Computed basal-plane Drude plasma energy, lattice parameter a and product of resistivity and mean free path for crystals of space group P3m1 that contain carbon

The table lists 18 crystals of space group P3m1 that contain carbon with their basal-plane Drude plasma energy, lattice parameter a and product of resistivity and mean free path. All values come from PBEsol calculations run in the unnamed code.

```
crystal   basal-plane Drude plasma energy (eV)   a (Å)  resistivity × mean free path (×10⁻¹⁶ Ω m²)
VWMoC                                      5.5  2.8045                                         8.5
TaMo2CN2                                   4.3  2.8967                                        13.3
RuMoSiC                                    4.3  2.8980                                        10.2
NbW2CN2                                    4.6  2.8995                                        13.0
NbWSiC                                     3.8  2.9721                                        11.9
TiWC                                       1.6  2.9818                                        43.8
Ta2VMoC2                                   4.0  3.0362                                        13.5
Ta2NbVC2                                   2.5  3.0539                                        31.4
WSiC2                                      3.8  3.0880                                        17.2
TaNb2WC2                                   4.2  3.0927                                        14.3
HfMoC                                      2.6  3.1047                                        18.5
ZrNbCN                                     3.0  3.1198                                        21.6
HfTa2CN2                                   8.2  3.1448                                         6.8
HfTaC                                      4.6  3.1529                                         8.4
Zr2MoC2N                                   3.6  3.2141                                        16.6
Zr2HfC2N                                   5.6  3.2641                                        15.6
Nb2CN                                      4.0  3.2656                                         9.0
HfTiPC                                     3.7  3.2823                                        12.7
```

Put the lattice parameter a next to the basal-plane Drude plasma energy. No clear pattern shows up in this set. We should keep in mind that not all of these crystals may be makeable. Calculations of this kind cannot show that. Some exist only on paper.